Electron affinity and band gap across films with (100) faces that contain selenium

This entry covers 6 films with (100) faces that contain selenium. Their electron affinity and band gap come from PBE calculations run in SIESTA. The structures used here come from an earlier relaxation with PBEsol.

```
crystal	crystal structure	film	electron affinity (eV)	band gap (eV)
CdCu2GeSe4(100)	I-42m	5.7 Å	4.255	0.8
SnPb4Se5(100)	I4/mmm	8.6 Å	3.506	0.8
Cd5TeSe2S2(100)	I-4m2	8.6 Å	4.056	1.3
Zn4CdSe5(100)	I-4m2	8.1 Å	3.722	2.0
LiGaSeS(100)	Pmn2_1	9.7 Å	3.506	2.1
Zn2SeS(100)	Pmn2_1	3.9 Å	2.733	3.5
```

Looking at the electron affinity, Zn2SeS(100) is at the low end of the table with 2.733 eV and CdCu2GeSe4(100) at the high end with 4.255 eV. A larger band gap tends to come with a smaller electron affinity in this table.

Cd5TeSe2S2(100) and SnPb4Se5(100) go against this: Cd5TeSe2S2(100) has a band gap of 1.3 eV and SnPb4Se5(100) one of 0.8 eV, but the electron affinity is 4.056 eV for Cd5TeSe2S2(100) and 3.506 eV for SnPb4Se5(100), so that of Cd5TeSe2S2(100) is larger. On average, the electron affinity comes to 4.011 eV for the 3 crystals that contain cadmium and to 3.248 eV for the remaining ones.